Calculated maximum shift of a host atom and defect formation energy of point defects in crystals that contain sulfur

Listed below are 10 point defects in crystals that contain sulfur with their maximum shift of a host atom and defect formation energy, as obtained from PET-MAD-S 1.6+D3(BJ) calculations in UPET.

| crystal | crystal structure | defect | max. shift of a host atom (Å) | defect formation energy (eV) |
|---|---|---|---|---|
| TiS3 | P2_1/m | Ti vacancy, cell of 31 atoms | 0.215 | 7.18 |
| Ga8Se5S3 | P3m1 | Se vacancy (site 4 of 5), cell of 47 atoms | 0.332 | 3.12 |
| Cu2ZnSnS4 | I-4 | Sn interstitial, cell of 33 atoms | 1.907 | 2.71 |
| TiSn2Se3S3 | P3m1 | S-on-Sn antisite (site 1 of 2), cell of 36 atoms | 0.096 | 2.67 |
| Sn2SeS3 | P3m1 | S-on-Sn antisite (site 2 of 4), cell of 36 atoms | 0.188 | 2.66 |
| Mo4Te2Se3S3 | Pm | Se vacancy (site 1 of 3), cell of 23 atoms | 0.129 | 2.63 |
| Zn4TeSe2S | P3m1 | Se interstitial, cell of 33 atoms | 1.063 | 2.16 |
| ZnCdSeS | P3m1 | S interstitial, cell of 37 atoms | 1.073 | 0.82 |
| GeSnSe3S | P3m1 | Ge interstitial, cell of 25 atoms | 0.316 | 0.24 |
| Mo2Se3S | P3m1 | S-on-Se antisite (site 1 of 3), cell of 24 atoms | 0.024 | -0.48 |

The S-on-Se antisite in Mo2Se3S has the smallest maximum shift of a host atom in the table, at 0.024 Å. The largest maximum shift of a host atom, 1.907 Å, is found for the Sn interstitial in Cu2ZnSnS4. The data give no consistent trend of maximum shift of a host atom with defect formation energy. Although the Sn interstitial in Cu2ZnSnS4 and the S-on-Sn antisite in Sn2SeS3 are close in defect formation energy, at 2.71 eV and 2.66 eV, they differ clearly in maximum shift of a host atom, at 1.907 Å and 0.188 Å. For the 3 entries that contain zinc, the mean maximum shift of a host atom is 1.348 Å, compared with 0.186 Å for all other entries.